## Crystals of four elements: net spin moment per atom and formation energy

VASP 6.6.1 calculations with PBE+U gave the net spin moment per atom and formation energy of the 17 crystals of four elements set out in the table. Mean atomic masses are worked out from the formulae alone and are not part of the computed results.

```
crystal,structure,mean atomic mass (u),net moment per atom (μB),formation energy (eV/atom)
VCuPbF7,C2,45.5,0.300,-2.624
Li3Fe2Si2O8,Pc,21.1,0.067,-2.533
RbMnSO4,P2_1/c,33.8,0.000,-1.878
Nb2Zn2Co2O9,P-3c1,38.6,0.400,-2.223
YV3ZnO8,Cc,33.5,0.308,-2.694
RbNbV3O9,Pmn2_1,33.9,0.214,-2.620
Cs4MnCu3F12,Im-3m,50.3,0.100,-2.462
CaMn2Al2O7,C2/c,26.3,0.667,-2.730
Li2NbNi3O8,P6_3mc,29.3,0.214,-1.798
Cs3RbCr2O5,Cm,60.7,0.545,-1.739
NaCrAs2O7,P2_1,30.6,0.273,-1.953
Sr2Fe2GeO7,P2_1,39.3,0.000,-2.423
GdSiNO2,P6_3/mcm,46.3,1.337,-1.799
Li2CoNiF6,R-3,24.5,0.100,-2.681
TlFeOF3,P2_1,55.5,0.000,-2.030
Nb2CrFeO8,Imm2,35.1,0.167,-2.605
Na3LiV4O12,C2,23.6,0.000,-2.390
```

Sorting by mean atomic mass does not bring the net spin moment per atom into any recognisable order here. VCuPbF7 and GdSiNO2 have almost the same mean atomic mass (45.5 u and 46.3 u), yet their values of net spin moment per atom differ clearly: 0.300 μB against 1.337 μB.